The table below lists the formation energy and volume per atom of 8 crystals that contain gold, calculated with PBE in VASP 6.6.1.

| crystal | structure | formation energy (eV/atom) | volume per atom (Å³) |
|---|---|---|---|
| CsLiAu2S2 | C2/m | -0.777 | 32.6 |
| K3Au3Sb2 | R-3m | -0.473 | 31.9 |
| MgAuSn | P6_3mc | -0.345 | 23.0 |
| InAu | P4/mmm | -0.120 | 21.3 |
| In3Au7 | C2 | -0.115 | 19.4 |
| HfAu | CsCl type | -0.434 | 19.6 |
| InCuAu2Bi | P3m1 | -0.006 | 21.8 |
| Zn6AgAu | R-3m | -0.027 | 15.6 |

As a general tendency, rather than a rule, the crystals with a larger volume per atom are those with a lower formation energy. The tendency does not hold for InCuAu2Bi and In3Au7. The volume per atom is 21.8 Å³ for InCuAu2Bi and 19.4 Å³ for In3Au7, but the formation energy of InCuAu2Bi, -0.006 eV/atom, is higher than the -0.115 eV/atom of In3Au7. The formation energy ranges from -0.777 eV/atom for CsLiAu2S2 to -0.006 eV/atom for InCuAu2Bi. With values of 19.4 Å³ and 19.6 Å³, In3Au7 and HfAu are nearly alike in volume per atom, whereas their formation energy of -0.115 eV/atom and -0.434 eV/atom sets them clearly apart. The 3 crystals that contain indium have a mean formation energy of -0.080 eV/atom, against -0.411 eV/atom for the remaining crystals.